Using GPAW with PBE+D3(BJ), we computed the formation energies of 14 crystals of space group P31m. The table summarizes the results. Mean atomic masses come from the chemical formulas, not from the calculations.

| crystal | formation energy (eV/atom) | mean atomic mass (u) |
|---|---|---|
| Ga12Te9Se2S | -0.3652 | 90.6 |
| Ga3In9Te5Se6S | -0.3810 | 99.4 |
| Pt3Se5S | -0.3812 | 112.5 |
| Al2GaIn9Te3Se9 | -0.4307 | 93.8 |
| GaIn3TeSe2S | -0.4512 | 91.5 |
| Al4Te2SeS | -0.4827 | 59.3 |
| AlGa2In9Se12 | -0.4984 | 89.5 |
| Ga6In6TeSe9S2 | -0.5019 | 83.7 |
| Ga3In9TeSe6S5 | -0.5182 | 83.5 |
| Ga6In6TeSe5S6 | -0.5288 | 75.9 |
| Al2Ga9InSe12 | -0.5725 | 72.7 |
| Al4TeSe2S | -0.6125 | 53.2 |
| Sb2I3Cl3 | -0.8080 | 91.3 |
| ZrTiBr3Cl3 | -1.6868 | 60.6 |

Crystals with a higher formation energy tend to have a higher mean atomic mass as well. Al4Te2SeS runs against this trend: its formation energy is higher than that of Sb2I3Cl3 (-0.4827 eV/atom against -0.8080 eV/atom), yet its mean atomic mass, at 59.3 u, is lower than the 91.3 u of Sb2I3Cl3. In this set, the formation energy is highest for Ga12Te9Se2S (-0.3652 eV/atom) and lowest for ZrTiBr3Cl3 (-1.6868 eV/atom).